# Density and volume per atom in a set of crystals of space group P3m1

This table holds calculated density and volume per atom for 13 crystals of space group P3m1. The method was PBE, run in VASP 6.6.1.

```
crystal   density (g/cm³)  volume per atom (Å³)
LiH                  0.71                  9.33
Li2MgH               1.01                 16.07
B3N2                 1.93                 10.40
Si4C3                3.09                 11.40
AlN                  3.20                 10.64
MoSiP3               3.76                 19.17
CrAl2N3              3.82                 10.71
YAl2N3               3.94                 13.00
Mg3Zn2O3             4.49                 11.63
Ga4SbAs3             5.14                 25.25
HfAl2N3              6.29                 12.07
HgTe                 7.41                 36.79
PdPtSe2              8.53                 22.36
```

The volume per atom ranges from 9.33 Å³ for LiH to 36.79 Å³ for HgTe. Crystals with a higher density tend to have a larger volume per atom as well. The rule is not strict.

CrAl2N3 is an exception. Its density is higher than that of Li2MgH (3.82 g/cm³ against 1.01 g/cm³). Yet its volume per atom is smaller: 10.71 Å³ against 16.07 Å³. To find the density, divide the mean atomic mass (in u) by the volume per atom (in Å³). Then multiply by 1.6605 for g/cm³. Take the averages. The 5 crystals that contain nitrogen come to 11.36 Å³ in volume per atom, and the rest to 19.00 Å³.

PBE usually gives volumes slightly larger than measured. Densities therefore come out slightly too low.